Calculated Fermi velocity and density of states near the Fermi level of crystals that contain silver

I run PBEsol+SOC calculations in FLEUR for 14 crystals that contain silver, and the table shows the resulting Fermi velocity and density of states near the Fermi level. I relaxed the crystal structures beforehand with PBEsol, a different method from the one behind these values. No calculation goes into the mean atomic mass. The formula fixes it.

```
crystal   structure  mean Fermi velocity (×10⁵ m/s)  DOS within 0.2 eV of the Fermi level (states/eV per atom)  mean atomic mass (u)
LiAg2Sn     Heusler                           11.93                                                      0.233                 85.35
ZnAg      CsCl type                           14.09                                                      0.239                 86.62
LiInAg2     Heusler                           12.56                                                      0.268                 84.38
LiAlAg2     Heusler                           12.15                                                      0.268                 62.42
CdAg2Au       P-3m1                           11.21                                                      0.286                131.28
CuAg      CsCl type                           12.43                                                      0.287                 85.71
LiAg3        I4/mmm                           10.68                                                      0.291                 82.64
InAg2Au       P-3m1                           10.06                                                      0.296                131.88
Ag2AuSn       P-3m1                           10.97                                                      0.304                132.85
LiAgPtSn      F-43m                           10.02                                                      0.316                107.15
Ag2AuSb       P-3m1                            9.67                                                      0.331                133.62
TaAg           Cmmm                            5.44                                                      0.666                144.41
NbAg           Cmmm                            5.44                                                      0.751                100.39
Zr2AgPt      P4/mmm                            3.67                                                      0.999                121.35
```

I see a tendency for the density of states near the Fermi level to be lower in crystals whose Fermi velocity is higher. Compare LiInAg2 with LiAg2Sn. The Fermi velocity is 12.56 ×10⁵ m/s for LiInAg2 and 11.93 ×10⁵ m/s for LiAg2Sn. The density of states near the Fermi level is 0.268 states/eV per atom and 0.233 states/eV per atom. So LiInAg2 has the higher Fermi velocity and yet the higher density of states near the Fermi level. The density of states near the Fermi level is highest for Zr2AgPt, at 0.999 states/eV per atom, and lowest for LiAg2Sn, at 0.233 states/eV per atom.